Quantum ESPRESSO was used to calculate the band gap, surface energy and work function of 9 films that contain strontium with LDA, and the results were entered in the table.

| crystal | crystal structure | film | band gap (eV) | surface energy (J/m²) | work function (eV) |
|---|---|---|---|---|---|
| Sr2CuO4(001) | I4/mmm | 6.0 Å | 0.000 | 0.713 | 4.092 |
| SrLaGe4(11-20) | P6/mmm | 6.6 Å | 0.000 | 0.721 | 3.844 |
| SrMgScCd(110) | P4mm | 10.4 Å | 0.000 | 0.798 | 3.387 |
| SrAg2Sn2(100) | I4/mmm | 6.9 Å | 0.000 | 0.937 | 4.191 |
| BaSrCuO3(010) | Imm2 | 4.0 Å | 0.000 | 0.940 | 3.436 |
| SrAlAg2Sb(100) | I4mm | 8.9 Å | 0.000 | 0.947 | 3.757 |
| SrPtAs(11-20) | P6_3/mmc | 4.2 Å | 0.000 | 0.976 | 3.759 |
| SrAgAs(11-20) | P6_3/mmc | 6.7 Å | 0.000 | 1.079 | 4.254 |
| SrLaCuO4(100) | I4mm | 7.6 Å | 0.000 | 1.191 | 4.081 |

The work function and the surface energy showed no evident connection among these crystals. The work function was almost equal for Sr2CuO4(001) (4.092 eV) and SrLaCuO4(100) (4.081 eV), whereas the surface energy was distinctly different (0.713 J/m² and 1.191 J/m²). No crystal in the table exceeded SrLaCuO4(100) in surface energy, which came to 1.191 J/m², and none fell below Sr2CuO4(001), at 0.713 J/m².